The following table contains calculated change in volume per atom and distance to the site's neighbours for 18 point defects in crystals that contain lead. The calculations were done with PET-OMat-S in UPET 0.3.1.

<table>
<tr><th>crystal</th><th>crystal structure</th><th>defect</th><th>change in volume (%)</th><th>mean distance to neighbours (Å)</th></tr>
<tr><td>Li2MgPbP2O8</td><td>P-3</td><td>4.17% N</td><td>1.34</td><td>1.65</td></tr>
<tr><td>TiNbPb2O6</td><td>P4/mmm</td><td>8.33% N</td><td>3.29</td><td>1.97</td></tr>
<tr><td>CaNi4Si2Pb</td><td>P-6m2</td><td>Fe-doped, cell of 32 atoms</td><td>0.20</td><td>2.43</td></tr>
<tr><td>PbS</td><td>rock salt</td><td>12.5% Ir</td><td>-5.19</td><td>2.52</td></tr>
<tr><td>Si2Ge3Pb</td><td>P3m1</td><td>P-doped, +0.75% biaxial strain in the (0001) plane, cell of 24 atoms</td><td>-0.32</td><td>2.55</td></tr>
<tr><td>Zn2Pb4Te5Se</td><td>Pm</td><td>20% P</td><td>-6.33</td><td>2.87</td></tr>
<tr><td>MgPbSe2</td><td>R-3m</td><td>Sb-doped, cell of 28 atoms</td><td>1.74</td><td>2.90</td></tr>
<tr><td>SnPb2S3</td><td>P-3m1</td><td>Bi-doped, cell of 24 atoms</td><td>0.51</td><td>2.92</td></tr>
<tr><td>SnPbSeS</td><td>Pmm2</td><td>25% Ga</td><td>-4.06</td><td>2.92</td></tr>
<tr><td>Pb5SeS4</td><td>Immm</td><td>25% P</td><td>-1.84</td><td>2.95</td></tr>
<tr><td>SnPb4S5</td><td>I4/mmm</td><td>25% Bi</td><td>-0.23</td><td>2.95</td></tr>
<tr><td>Pb2TeS</td><td>R-3m</td><td>Se-doped, cell of 28 atoms</td><td>0.81</td><td>3.11</td></tr>
<tr><td>Pb4Se3S</td><td>R-3m</td><td>Bi-doped, cell of 32 atoms</td><td>1.10</td><td>3.16</td></tr>
<tr><td>Pb4TeSeS2</td><td>R3m</td><td>Br-doped, cell of 32 atoms</td><td>1.39</td><td>3.25</td></tr>
<tr><td>MoPb2</td><td>P6_422</td><td>Sn-doped, cell of 27 atoms</td><td>-0.53</td><td>3.27</td></tr>
<tr><td>La3In8Pb</td><td>Pmmm</td><td>12.5% Cd</td><td>-0.41</td><td>3.38</td></tr>
<tr><td>Ba5Al5Pb</td><td>P-6m2</td><td>Sr-doped, cell of 33 atoms</td><td>-0.98</td><td>3.50</td></tr>
<tr><td>LaAuPb</td><td>P6_3mc</td><td>Ce-doped, cell of 24 atoms</td><td>0.09</td><td>3.53</td></tr>
</table>

In this set, the distance to the site's neighbours is largest for Ce-doped LaAuPb and smallest for Li2MgPbP2O8 with 4.17% N. The changes in volume per atom show no clear dependence on the distances to the site's neighbours in this table.